## Fermi velocity and maximum zone-centre phonon frequency without LO shift of crystals that contain platinum

The rows hold 8 crystals that contain platinum. Their Fermi velocity and maximum zone-centre phonon frequency without LO shift are calculated values, obtained with LDA in GPAW 26.7.0.

| crystal | mean Fermi velocity (×10⁵ m/s) | max. phonon at Γ, no LO shift (cm⁻¹) |
|---|---|---|
| LiAgPtSn (F-43m) | 10.6 | 335.7 |
| PtSn2 (fluorite) | 8.9 | 145.8 |
| LiPtSi (half-Heusler) | 8.5 | 437.3 |
| PtSi2 (fluorite) | 6.5 | 304.7 |
| TaGaPt2 (Heusler) | 5.2 | 149.0 |
| TaPt (Pmma) | 4.2 | 183.2 |
| PtW (Pmma) | 4.1 | 188.1 |
| VGaPt2 (Heusler) | 2.6 | 196.3 |

Across these rows, Fermi velocity and maximum zone-centre phonon frequency without LO shift vary without a clear pattern. The maximum zone-centre phonon frequency without LO shift ranges from 145.8 cm⁻¹ for PtSn2 to 437.3 cm⁻¹ for LiPtSi.